Calculated extinction coefficients at 589 nm for crystals that contain mercury

For 7 crystals that contain mercury I calculated the extinction coefficients at 589 nm with PBEsol, using VASP, and collected the results below. No calculation is behind the mean atomic mass. It is read off the formula.

| crystal | structure | extinction coefficient at 589 nm | mean atomic mass (u) |
|---|---|---|---|
| HgGeSe | P2_1/m | 4.886 | 117 |
| CuAgHgSiSe4 | I-4 | 0.967 | 89 |
| Cu2HgSnSe4 | I-42m | 1.265 | 95 |
| Cu2HgSnTe4 | I-4 | 1.627 | 120 |
| Cu2HgGeS4 | I-42m | 1.091 | 66 |
| Mg5HgO6 | P-6m2 | 0.238 | 35 |
| Cu2HgGeTe4 | I-42m | 1.248 | 114 |

- There is a rough trend. A higher mean atomic mass usually comes with a higher extinction coefficient at 589 nm.
- Compare CuAgHgSiSe4 and Cu2HgGeS4: CuAgHgSiSe4 has a mean atomic mass of 89 u and Cu2HgGeS4 one of 66 u, so CuAgHgSiSe4 has the higher mean atomic mass. Its extinction coefficient at 589 nm is lower, though: 0.967 for CuAgHgSiSe4, 1.091 for Cu2HgGeS4.
- The highest extinction coefficient at 589 nm belongs to HgGeSe (4.886), the lowest to Mg5HgO6 (0.238).